Calculated effective hole mass, minimum direct gap and effective electron mass of crystals that contain selenium

The table lists the effective hole mass, minimum direct gap and effective electron mass of 8 crystals that contain selenium, calculated with PBEsol+D3 in SIESTA. The geometries used here come from a relaxation with PBEsol.

<table>
<tr><th>crystal</th><th>structure</th><th>hole mass (mₑ)</th><th>minimum direct gap (eV)</th><th>electron mass (mₑ)</th></tr>
<tr><td>Zn6Cd2SeS7</td><td>P3m1</td><td>0.544</td><td>1.42</td><td>0.16</td></tr>
<tr><td>NaLiAs2Se4</td><td>Cm</td><td>0.467</td><td>0.59</td><td>0.11</td></tr>
<tr><td>Zn7Se2S5</td><td>I-4m2</td><td>0.372</td><td>2.00</td><td>0.15</td></tr>
<tr><td>Ga2CdSe4</td><td>I-4</td><td>0.286</td><td>1.49</td><td>0.13</td></tr>
<tr><td>Zn7Se6S</td><td>Imm2</td><td>0.261</td><td>1.53</td><td>0.11</td></tr>
<tr><td>In2CdSe4</td><td>I-4</td><td>0.234</td><td>0.95</td><td>0.10</td></tr>
<tr><td>Cd7HgSe8</td><td>Cm</td><td>0.153</td><td>0.50</td><td>0.05</td></tr>
<tr><td>MgCdHgSe3</td><td>P3m1</td><td>0.126</td><td>0.38</td><td>0.05</td></tr>
</table>

Crystals with a larger effective electron mass mostly have a larger minimum direct gap as well. Counterexample: Zn6Cd2SeS7 and Zn7Se6S. Effective electron mass: 0.16 mₑ and 0.11 mₑ. Minimum direct gap: 1.42 eV and 1.53 eV. So Zn6Cd2SeS7 has the larger effective electron mass and yet the smaller minimum direct gap. Minimum direct gap: maximum 2.00 eV (Zn7Se2S5), minimum 0.38 eV (MgCdHgSe3).